The table lists 8 crystals of space group Ibam. For each one it gives the band gap, formation energy, density and lattice parameter b. All values were calculated with LDA in CP2K.

\begin{tabular}{lrrrr}
\hline
crystal & band gap (eV) & formation energy (eV/atom) & density (g/cm³) & b (Å) \\
\hline
GeTe & 0.00 & 0.10 & 4.900 & 13.3461 \\
Na2CdSe2 & 1.20 & -0.86 & 4.324 & 11.2710 \\
Na2ZnSe2 & 1.84 & -0.93 & 4.052 & 11.5247 \\
SiSe2 & 1.31 & -0.35 & 3.910 & 9.0941 \\
ZnSiO3 & 3.58 & -2.44 & 3.453 & 10.7197 \\
Na2MgSe2 & 1.92 & -1.09 & 3.095 & 11.0100 \\
Na2CaSe2 & 2.01 & -1.29 & 2.843 & 10.5001 \\
SiS2 & 2.33 & -0.75 & 2.265 & 9.1064 \\
\hline
\end{tabular}

Compare the band gap and formation energy columns. Mostly, where the band gap is larger, the formation energy is lower. The trend is not strict. For SiS2 the band gap is 2.33 eV, for Na2ZnSe2 it is 1.84 eV. So SiS2 has the larger band gap. But the formation energy of SiS2 (-0.75 eV/atom) is higher than that of Na2ZnSe2 (-0.93 eV/atom). The formation energy is highest for GeTe (0.10 eV/atom) and lowest for ZnSiO3 (-2.44 eV/atom).